### Calculated density and lattice parameter a of crystals with the rutile structure

Calculations with SCAN in VASP were carried out for 13 crystals with the rutile structure. The table gives the resulting density and lattice parameter a. The column for mean atomic mass requires no calculation of the kind described above. It is determined by the formula.

\begin{tabular}{lrrr}
\hline
crystal & density (g/cm³) & mean atomic mass (u) & a (Å) \\
\hline
SiO2 & 4.282 & 20.0 & 4.1775 \\
GeO2 & 6.207 & 34.9 & 4.4037 \\
Ti2N & 4.939 & 36.6 & 4.9438 \\
V2N & 6.083 & 38.6 & 4.7038 \\
NbO2 & 5.745 & 41.6 & 4.9826 \\
MoO2 & 6.207 & 42.6 & 4.6318 \\
SnO2 & 6.924 & 50.2 & 4.7542 \\
SnS2 & 4.327 & 60.9 & 6.0945 \\
SiSe2 & 4.699 & 62.0 & 6.1337 \\
IrO2 & 11.723 & 74.7 & 4.4790 \\
PbO2 & 9.267 & 79.7 & 5.0132 \\
MoSe2 & 6.607 & 84.6 & 6.1590 \\
IrSe2 & 9.570 & 116.7 & 5.5972 \\
\hline
\end{tabular}

The largest lattice parameter a in the table belongs to MoSe2, at 6.1590 Å. The smallest belongs to SiO2, at 4.1775 Å. In most cases, a crystal with a larger lattice parameter a also has a higher mean atomic mass. The tendency does not hold for NbO2 and IrO2. Although the lattice parameter a of NbO2 is larger (4.9826 Å, compared with 4.4790 Å), its mean atomic mass of 41.6 u is lower than the 74.7 u of IrO2. Ti2N and PbO2 have nearly the same lattice parameter a (4.9438 Å and 5.0132 Å) but clearly different values of the mean atomic mass (36.6 u and 79.7 u). The mean lattice parameter a is 5.9633 Å among the 3 crystals that contain selenium and 4.8184 Å among those that do not.